Here we compare 8 point defects in crystals that contain aluminium. For each, the table gives the change in volume per atom and distance to the site's neighbours. These were calculated with PET-OMat-S, using UPET 0.3.1.

```
crystal     crystal structure                      defect  change in volume (%)  mean distance to neighbours (Å)
AlIn5As2P4                 Cm  Ge-doped, cell of 36 atoms                 0.897                            2.577
AlGa3In2N6               P3m1  Cd-doped, cell of 48 atoms                 1.954                            2.232
AlGa3Sb3P                  Cm                    16.7% Ge                 1.069                            2.664
AlGa5As6                 C222  Ge-doped, cell of 24 atoms                 0.721                            2.517
AlPt3                  I4/mcm  Ni-doped, cell of 32 atoms                −0.947                            2.729
AlAuC2N4                 C2/m                       25% B                −2.519                            1.338
AlGaO3                   C2/m                      25% Ti                 1.663                            2.063
NbAl3                  I4/mmm                    2.08% In                 0.665                            2.892
```

The distance to the site's neighbours and the change in volume per atom show no clear relation in this table.